**Crystals of four elements: computed density and volume per atom**

The following density and volume per atom of 7 crystals of four elements were calculated with the unnamed code at the PBEsol level. Mean atomic masses are taken from the formulas, not from the calculations.

\begin{tabular}{lrrrr}
\hline
crystal & structure & mean atomic mass (u) & density (g/cm³) & volume per atom (Å³) \\
\hline
SnPb5Se2S4 & P1 & 120 & 7.61 & 26.218 \\
ZrTiNbN3 & I4mm & 46 & 7.15 & 10.612 \\
SrMgOsO4 & I4mm & 52 & 6.92 & 12.549 \\
Ti2Nb2CN3 & P4mm & 42 & 6.90 & 10.091 \\
TiVSiGe & Cmm2 & 50 & 5.88 & 14.075 \\
La2TiFeS6 & Fm-3m & 57 & 5.09 & 18.723 \\
MgInAgSe3 & Cm & 81 & 4.97 & 26.934 \\
\hline
\end{tabular}

As a rule, though not strictly, mean atomic masses and volumes per atom rise together in this table. The tendency does not hold for SnPb5Se2S4 and MgInAgSe3. With a higher mean atomic mass (120 u against 81 u), SnPb5Se2S4 still has a smaller volume per atom (26.218 Å³ against 26.934 Å³). The mean volume per atom is 13.375 Å³ for the 4 crystals that contain titanium and 21.900 Å³ for all others.